The table below lists the density, elastic constant C12, elastic constant C44 and elastic constant C11 of 9 crystals of space group Fm-3m, all calculated with MACE-MPA-0 in MACE 0.3.16.

```json
[
  {"crystal": "LuScAl2O6", "density (g/cm³)": 6.3, "C12 (GPa)": 109, "C44 (GPa)": 129, "C11 (GPa)": 405.93},
  {"crystal": "K2TaNbO6", "density (g/cm³)": 5.6, "C12 (GPa)": 72, "C44 (GPa)": 89, "C11 (GPa)": 356.83},
  {"crystal": "NaLuZr2O6", "density (g/cm³)": 5.6, "C12 (GPa)": 83, "C44 (GPa)": 44, "C11 (GPa)": 334.53},
  {"crystal": "La2AlRuO6", "density (g/cm³)": 7.0, "C12 (GPa)": 127, "C44 (GPa)": 44, "C11 (GPa)": 321.26},
  {"crystal": "Ca2GaOsO6", "density (g/cm³)": 6.1, "C12 (GPa)": 117, "C44 (GPa)": 56, "C11 (GPa)": 258.86},
  {"crystal": "Ba2YNbO6", "density (g/cm³)": 5.9, "C12 (GPa)": 76, "C44 (GPa)": 59, "C11 (GPa)": 245.28},
  {"crystal": "Ti3Mo", "density (g/cm³)": 6.1, "C12 (GPa)": 109, "C44 (GPa)": 9, "C11 (GPa)": 106.09},
  {"crystal": "Li6FeCl8", "density (g/cm³)": 2.3, "C12 (GPa)": 23, "C44 (GPa)": 21, "C11 (GPa)": 49.59},
  {"crystal": "Rb2TeBr6", "density (g/cm³)": 3.7, "C12 (GPa)": 7, "C44 (GPa)": 5, "C11 (GPa)": 13.61}
]
```

The elastic constant C12 and the density are broadly linked, in that crystals with a higher elastic constant C12 mostly show a higher density. One exception is Ca2GaOsO6. Its elastic constant C12 of 117 GPa is higher than the 109 GPa of LuScAl2O6, but its density, at 6.1 g/cm³, is lower than that of LuScAl2O6, at 6.3 g/cm³. The density ranges from 2.3 g/cm³ for Li6FeCl8 up to 7.0 g/cm³ for La2AlRuO6. These results say nothing about whether each crystal can be made in practice, and some of the crystals exist only as calculated structures.